## Longitudinal speed of sound and lattice parameter a in a set of crystals of space group P4mm that contain rhodium

The table below gives the longitudinal speed of sound and lattice parameter a of 14 crystals of space group P4mm that contain rhodium. I calculated all values with PET-OMat-S in UPET 0.3.1.

| crystal | longitudinal speed of sound (km/s) | a (Å) |
|---|---|---|
| NbCuRhRu | 5.45 | 3.191 |
| AlGaCu2Rh2Ru2 | 5.40 | 2.987 |
| Ti2CuRh | 5.46 | 3.120 |
| TaAlRhRu | 5.15 | 3.043 |
| NbGaRhRu | 5.24 | 3.054 |
| TaCuRhRu | 5.00 | 3.178 |
| Al3CoNiRh | 6.46 | 2.935 |
| Al6Ni2PtRh3 | 5.74 | 2.954 |
| AlRhRuMo | 6.25 | 2.888 |
| NbAlRhRu | 5.78 | 3.049 |
| Al4CoRh2Ru | 6.61 | 2.976 |
| Al3PtRhRu | 5.72 | 3.057 |
| Ti5Al10Rh | 7.10 | 3.931 |
| TiCo3Rh3Mo | 6.20 | 3.740 |

In this table, the lattice parameter a and the longitudinal speed of sound show no clear relation to each other. Whether each of these crystals can actually be made is not shown by such calculations. Some are known only on paper.